Films that contain selenium: electron affinity, mean nearest-neighbour distance and surface energy

The table below lists the calculated electron affinity, mean nearest-neighbour distance and surface energy of 7 films that contain selenium. All values were obtained with r2SCAN in VASP.

| crystal | crystal structure | film | electron affinity (eV) | mean nearest-neighbour distance (Å) | surface energy (J/m²) |
|---|---|---|---|---|---|
| GeSe2O6(010) | P2_1/c | 7.0 Å | 3.994 | 1.7348 | 0.805 |
| Al2Se3(010) | Cc | 13.4 Å | 3.903 | 2.3547 | 0.473 |
| Cd3SeS2(010) | Imm2 | 18.8 Å | 4.488 | 2.5375 | 0.456 |
| CdSeO4(100) | Pmn2_1 | 6.6 Å | 5.198 | 1.7475 | 0.440 |
| InCuSe2(110) | I-42d | 4.1 Å | 3.851 | 2.4378 | 0.361 |
| Cd3Se2S(100) | I-4m2 | 4.3 Å | 3.697 | 2.5265 | 0.330 |
| SrMgSe2(110) | P4/mmm | 5.9 Å | 2.920 | 2.7668 | 0.282 |

There is a general tendency for the surface energy to be higher where the electron affinity is larger. One departure from the rule concerns CdSeO4(100) and GeSe2O6(010). Although CdSeO4(100) has the larger electron affinity (5.198 eV, compared with 3.994 eV), its surface energy of 0.440 J/m² is lower than the 0.805 J/m² of GeSe2O6(010). The spread in electron affinity is bounded by SrMgSe2(110), at 2.920 eV, and CdSeO4(100), at 5.198 eV. A mean electron affinity of 4.461 eV is found for the 3 entries that contain cadmium, compared with 3.667 eV for the rest.